Calculated density, formation energy and lattice parameter a for crystals of space group P2/m that contain carbon

In this section we look at 7 crystals of space group P2/m that contain carbon, whose density, formation energy and lattice parameter a were calculated with PBEsol in the unnamed plane-wave code and are given in the table below. The mean atomic mass listed in the table follows from the formula of each crystal and does not depend on the calculations.

```json
[
  {"crystal": "CaZrC4", "density (g/cm³)": 4.016, "mean atomic mass (u)": 29.9, "formation energy (eV/atom)": 0.074, "a (Å)": 3.78},
  {"crystal": "CrMoC2S2", "density (g/cm³)": 5.059, "mean atomic mass (u)": 39.3, "formation energy (eV/atom)": 0.455, "a (Å)": 4.70},
  {"crystal": "CrMoSe2C2", "density (g/cm³)": 6.409, "mean atomic mass (u)": 55.0, "formation energy (eV/atom)": 0.568, "a (Å)": 5.02},
  {"crystal": "TiTaNb2C4", "density (g/cm³)": 8.947, "mean atomic mass (u)": 57.8, "formation energy (eV/atom)": -0.751, "a (Å)": 5.40},
  {"crystal": "TaNb2C3", "density (g/cm³)": 10.144, "mean atomic mass (u)": 67.1, "formation energy (eV/atom)": -0.655, "a (Å)": 5.45},
  {"crystal": "CrMoTe2C2", "density (g/cm³)": 7.311, "mean atomic mass (u)": 71.2, "formation energy (eV/atom)": 0.724, "a (Å)": 5.43},
  {"crystal": "ZrTa2C3", "density (g/cm³)": 11.823, "mean atomic mass (u)": 81.5, "formation energy (eV/atom)": -0.788, "a (Å)": 5.52}
]
```

In most cases, a crystal with a higher density also has a larger lattice parameter a, though this should be read as a tendency rather than a strict rule. TiTaNb2C4 is one case that doesn't fit. Its density of 8.947 g/cm³ is higher than the 7.311 g/cm³ of CrMoTe2C2. Its lattice parameter a of 5.40 Å is smaller than the 5.43 Å of CrMoTe2C2. Whether all of these crystals can be made is not something calculations of this kind reveal, and some exist only on paper.